This table lists 17 sheets that contain selenium. For each one it gives the energy above the bulk and mean nearest-neighbour distance. All values were calculated with PET-OMat-S+D3(BJ) in UPET.

```
crystal               form  energy above the bulk (J/m²)  mean nearest-neighbour distance (Å)
Bi2Te2Se          2 layers                         0.416                               3.0527
SnSe2             4 layers                         0.391                               2.7314
In6Te3Se2S        2 layers                         0.307                               2.7180
ZrSn3Se8      single layer                         0.365                               2.7162
ZrSe2             3 layers                         0.475                               2.6881
GaIn3Te2Se2   single layer                         0.287                               2.6557
Sn4Se5S3          2 layers                         0.362                               2.6457
GeSn2Se5S         3 layers                         0.382                               2.6050
ScInSe3           2 layers                         0.480                               2.5918
Ga3In3Te2Se4  single layer                         0.298                               2.5596
WSe2          single layer                         0.544                               2.5525
WMoSe4        single layer                         0.549                               2.5329
SbSe2         single layer                         0.480                               2.5267
TiSn3SeS7         2 layers                         0.371                               2.5121
Mo2SeS3           4 layers                         0.553                               2.4180
Ga2SeS            4 layers                         0.307                               2.4121
AgBiP2Se6     single layer                         0.340                               2.3369
```

In this set of crystals, the mean nearest-neighbour distance and the energy above the bulk don't show a clear connection. Here's a pair worth a look. Mean nearest-neighbour distance: 2.4180 Å for Mo2SeS3, 2.4121 Å for Ga2SeS. Close. Energy above the bulk: 0.553 J/m² and 0.307 J/m². Not close.